For 8 crystals that contain aluminium, the volume per atom and effective hole mass given below were obtained from LDA calculations performed with CP2K.

| crystal | volume per atom (Å³) | hole mass (mₑ) |
|---|---|---|
| AlAs (zinc blende) | 22.32 | 0.24 |
| Al4SbAs2P (P-42m) | 23.12 | 0.24 |
| AlGa3O6 (R3) | 9.25 | 1.42 |
| AlGaAg2Se4 (I-4) | 23.63 | 0.19 |
| YAlIn2N4 (Ama2) | 14.31 | 3.18 |
| AlIn4AsP4 (Imm2) | 24.33 | 0.14 |
| YAlO3 (cubic perovskite) | 9.59 | 0.72 |
| Al5BiSb4 (R3m) | 28.84 | 0.16 |

As a rule, though not without exceptions, crystals whose effective hole mass is larger have a smaller volume per atom. An exception is YAlIn2N4: its effective hole mass (3.18 mₑ) is larger than that of AlGa3O6 (1.42 mₑ), yet its volume per atom (14.31 Å³) is larger than that of AlGa3O6 (9.25 Å³). Among the crystals considered, Al5BiSb4 has the largest volume per atom (28.84 Å³) and AlGa3O6 the smallest (9.25 Å³).

The densities given here may be slightly high, since LDA usually gives volumes somewhat smaller than measured.